Listed below are 11 crystals of three elements together with their minimum direct gaps, as calculated in GPAW at the SCAN level. Before these calculations, the structures were relaxed using r2SCAN, which is not the method used for the values here. The column of mean atomic masses needs no calculation, since it comes straight from the formula.

```
crystal	mean atomic mass (u)	minimum direct gap (eV)
Al5AsP4 (I-4)	33.37	2.30
CsAsBr4 (Cmmm)	87.91	1.89
YAl5N6 (P-3m1)	25.65	1.57
BaBe2P2 (I4/mmm)	43.46	0.54
Mg4TeSe3 (Pm-3m)	57.72	1.83
Mg2PCl (P-6m2)	28.76	1.68
InTlSe2 (I4/mcm)	119.29	0.93
K2MgI4 (I4/mmm)	87.16	3.48
Zn3CdS4 (P-4m2)	54.60	2.15
BeCd3S4 (I-42m)	59.31	2.06
ZnCd3S4 (I-42m)	66.36	1.63
```

- Sorting the crystals by mean atomic mass does not bring any clear order to the minimum direct gap.
- Although CsAsBr4 and K2MgI4 are almost matched in mean atomic mass (87.91 u versus 87.16 u), they are well apart in minimum direct gap (1.89 eV versus 3.48 eV).
- For the minimum direct gap, the extremes are K2MgI4 (3.48 eV) and BaBe2P2 (0.54 eV), the former being the largest and the latter the smallest.